# Crystals that contain lithium and their maximum zone-centre phonon frequency without LO shift, minimum optical phonon frequency, volume per atom and density of states near the Fermi level

For 6 crystals that contain lithium, the maximum zone-centre phonon frequency without LO shift, minimum optical phonon frequency, volume per atom and density of states near the Fermi level were calculated with WC, using SIESTA, and the results are collected in the following table.

```
crystal    structure  max. phonon at Γ, no LO shift (cm⁻¹)  min. optical phonon at Γ (cm⁻¹)  volume per atom (Å³)  DOS within 0.2 eV of the Fermi level (states/eV per atom)
LiIn           Fd-3m                                 290.1                            131.2                19.914                                                        0.2
Li3Cu     Cu3Au type                                 456.6                            190.1                14.648                                                        0.4
Li2Lu    cubic Laves                                 452.2                             86.2                21.613                                                        0.8
Li3Ti     Cu3Au type                                 402.1                            187.2                17.539                                                        1.7
LiCd           Fd-3m                                 359.3                            131.1                17.812                                                        0.3
Li2La    cubic Laves                                 373.2                             63.5                25.242                                                        1.4
```

A tendency can be seen in the table: a larger volume per atom mostly comes with a lower minimum optical phonon frequency. An exception is LiIn. Its volume per atom of 19.914 Å³ exceeds the 17.812 Å³ of LiCd, but its minimum optical phonon frequency, 131.2 cm⁻¹, is higher than that of LiCd, 131.1 cm⁻¹. Of the crystals listed, Li2La has the largest volume per atom, 25.242 Å³, and Li3Cu the smallest, 14.648 Å³. With volume per atom values of 17.539 Å³ and 17.812 Å³, Li3Ti and LiCd are close in this respect. Their minimum optical phonon frequencies, 187.2 cm⁻¹ and 131.1 cm⁻¹, are not.